**Results for crystals that contain hydrogen: band gap and mean nearest-neighbour distance**

This table gives calculated values of the band gap and mean nearest-neighbour distance for 7 crystals that contain hydrogen. The calculations used LDA and were carried out in Quantum ESPRESSO 7.5.

| crystal | structure | band gap (eV) | mean nearest-neighbour distance (Å) |
|---|---|---|---|
| Sr2H2BrCl | P4mm | 3.4 | 2.6413 |
| SrHBr | P4/nmm | 3.2 | 2.6753 |
| Mg2RuH6 | Fm-3m | 3.0 | 1.8096 |
| Li2HI | P4/mmm | 2.7 | 2.6153 |
| RbMgH3 | cubic perovskite | 2.1 | 2.1701 |
| BaGaSiH | P3m1 | 0.4 | 2.1076 |
| NiHO2 | Cmcm | 0.0 | 1.5387 |

The largest mean nearest-neighbour distance in the table belongs to SrHBr, with 2.6753 Å. The smallest mean nearest-neighbour distance is that of NiHO2, with 1.5387 Å. In general, the band gap tends to be larger where the mean nearest-neighbour distance is larger. A counterexample is provided by RbMgH3 and Mg2RuH6. With a mean nearest-neighbour distance of 2.1701 Å, RbMgH3 exceeds the 1.8096 Å of Mg2RuH6 in this respect, yet its band gap is smaller: 2.1 eV, as opposed to 3.0 eV for Mg2RuH6.